We start from a table of 14 point defects in crystals that contain magnesium. The columns give the change in volume per atom, maximum gap near the Fermi level, maximum atomic spin moment and distance to the site's neighbours, which were obtained from r2SCAN calculations run in VASP.

| crystal | crystal structure | defect | change in volume (%) | max. gap near the Fermi level (eV) | max. spin moment of an atom (μB) | mean distance to neighbours (Å) |
|---|---|---|---|---|---|---|
| MgTiO3 | R3c | Ta-doped, cell of 40 atoms | 1.08 | 3.82 | 0.181 | 1.916 |
| Ba3MgNb2O9 | P-3m1 | 16.7% Ti | -0.44 | 3.24 | 0.086 | 2.009 |
| MgZnO2 | Pmmn | 12.5% Na | 0.79 | 2.77 | 0.082 | 2.239 |
| MgS | wurtzite | 4.17% As | 0.89 | 2.44 | 0.329 | 2.601 |
| Mg2SiO4 | Cmc2_1 | Sb-doped, cell of 42 atoms | 5.20 | 2.39 | 0.248 | 2.088 |
| MgZn2CdO4 | R3m | Bi-doped, cell of 32 atoms | 1.67 | 1.58 | 0.064 | 2.243 |
| Mg4TiN4 | P-43m | 25% C | 4.36 | 1.32 | 0.389 | 2.219 |
| MgZn2O3 | Pmm2 | 12.5% Ag | 2.53 | 1.29 | 0.292 | 2.208 |
| MgSc2S4 | spinel | Ti-doped, cell of 28 atoms | -1.02 | 1.18 | 0.824 | 2.519 |
| Mg2V2O7 | P-1 | 3.57% As | 1.61 | 1.13 | 0.992 | 1.780 |
| Mg2ZnO3 | P-6m2 | Cu-doped, cell of 36 atoms | -0.21 | 1.08 | 0.637 | 2.045 |
| Mg2SeS | R3m | Sb-doped, cell of 28 atoms | 2.41 | 1.04 | 0.296 | 2.828 |
| MgSe2 | Pa-3 | Br-doped, cell of 24 atoms | 0.97 | 1.00 | 0.451 | 2.772 |
| Mg4Zn3O7 | R3m | 14.3% N | 0.95 | 0.97 | 0.628 | 2.159 |

The largest maximum atomic spin moment in the table belongs to Mg2V2O7 with 3.57% As (0.992 μB). The smallest belongs to Bi-doped MgZn2CdO4 (0.064 μB). Here the two properties run against each other: where the maximum atomic spin moment is larger, the maximum gap near the Fermi level is usually smaller. A departure from this is found for Ta-doped MgTiO3 and Bi-doped MgZn2CdO4. Although the maximum atomic spin moment of Ta-doped MgTiO3 is larger (0.181 μB versus 0.064 μB), its maximum gap near the Fermi level is larger (3.82 eV versus 1.58 eV).